The table lists change in volume per atom, distance to the site's neighbours and maximum gap near the Fermi level for 8 gallium-doped crystals that contain oxygen, calculated with r2SCAN in VASP.

```
crystal    crystal structure                      defect  change in volume (%)  mean distance to neighbours (Å)  max. gap near the Fermi level (eV)
SiO2                P4_2/mnm  Ga-doped, cell of 24 atoms                  3.59                           1.9115                               6.072
GeSn3O8                 Cmmm  Ga-doped, cell of 24 atoms                 -1.68                           1.9987                               1.986
AlAgO2              P6_3/mmc  Ga-doped, cell of 32 atoms                  1.19                           1.9769                               1.804
ScAlO3                   R3c  Ga-doped, cell of 40 atoms                  1.28                           1.9868                               5.249
CaLa2RuO6                R-3  Ga-doped, cell of 40 atoms                 -0.22                           2.0072                               1.681
ZnIn4CdO8              F-43m  Ga-doped, cell of 28 atoms                 -2.38                           2.0406                               1.702
WSnO4                  P2_13  Ga-doped, cell of 24 atoms                 -1.43                           1.9272                               1.609
SiGeO4                  Cmmm  Ga-doped, cell of 24 atoms                  1.25                           1.9321                               4.115
```

The largest change in volume per atom in the table belongs to Ga-doped SiO2 (3.59 %), the smallest to Ga-doped ZnIn4CdO8 (-2.38 %). In general, where the change in volume per atom is larger, the maximum gap near the Fermi level is larger too. The tendency does not hold for Ga-doped CaLa2RuO6 compared with Ga-doped GeSn3O8. Although the change in volume per atom of Ga-doped CaLa2RuO6 is larger (-0.22 % against -1.68 %), its maximum gap near the Fermi level, 1.681 eV, is smaller than the 1.986 eV of Ga-doped GeSn3O8. Another exception occurs for Ga-doped WSnO4 relative to Ga-doped ZnIn4CdO8. Change in volume per atom: -1.43 % for Ga-doped WSnO4, -2.38 % for Ga-doped ZnIn4CdO8, so the change in volume per atom of Ga-doped WSnO4 is larger. Maximum gap near the Fermi level: 1.609 eV for Ga-doped WSnO4, 1.702 eV for Ga-doped ZnIn4CdO8, so the maximum gap near the Fermi level of Ga-doped WSnO4 is smaller.